For 9 films with (0001) faces, the table gives the mean nearest-neighbour distance, work function and surface energy as calculated with PBEsol in VASP 6.6.1.

```
crystal        crystal structure    film  mean nearest-neighbour distance (Å)  work function (eV)  surface energy (J/m²)
MgNi4S6(0001)                R-3  16.0 Å                                 2.26               5.105                    1.0
In2Pt3(0001)            P6_3/mmc  20.6 Å                                 2.73               4.900                    1.2
TaSi2(0001)               P6_422   6.6 Å                                 2.59               4.285                    2.6
Sb(0001)                    R-3m  11.0 Å                                 2.92               4.396                    0.3
Te(0001)                  P3_221   7.9 Å                                 2.95               4.961                    0.7
Mg(0001)                     hcp   7.7 Å                                 3.18               3.891                    0.6
VSi2(0001)                P6_422   6.3 Å                                 2.47               4.244                    2.4
Ru3Mo(0001)             P6_3/mmc   8.6 Å                                 2.54               4.802                    2.8
Ag(0001)                    R-3m  21.0 Å                                 2.86               4.561                    1.0
```

Most crystals that have a larger mean nearest-neighbour distance show a lower surface energy. Compare TaSi2(0001) with MgNi4S6(0001): TaSi2(0001) has the larger mean nearest-neighbour distance, 2.59 Å against 2.26 Å, while its surface energy of 2.6 J/m² is higher than the 1.0 J/m² of MgNi4S6(0001). Mg(0001) shows the largest mean nearest-neighbour distance in the table, at 3.18 Å, while MgNi4S6(0001) has the smallest, at 2.26 Å.